The formation energy and volume per atom of 8 crystals of space group P4/nmm were obtained from PBE calculations performed with VASP 6.6.1 and are collected in the table.

```
crystal,formation energy (eV/atom),volume per atom (Å³)
TaVO5,-2.619,13.6
LaCo3Si,-0.286,15.8
In2Au,-0.066,24.2
HfMoN2,-0.947,10.9
Dy2CoPb4,0.041,27.3
LuN,-1.314,14.7
LaGa2Co2,-0.373,17.4
CeAsP,-1.025,21.6
```

A larger volume per atom is, in most cases, accompanied by a higher formation energy. A departure from this tendency is seen for LuN and HfMoN2. Although the volume per atom of LuN (14.7 Å³) is larger than that of HfMoN2 (10.9 Å³), its formation energy is lower, at −1.314 eV/atom against −0.947 eV/atom. A mean formation energy of −0.206 eV/atom is obtained for the 3 crystals that contain cobalt, compared with −1.194 eV/atom for the rest.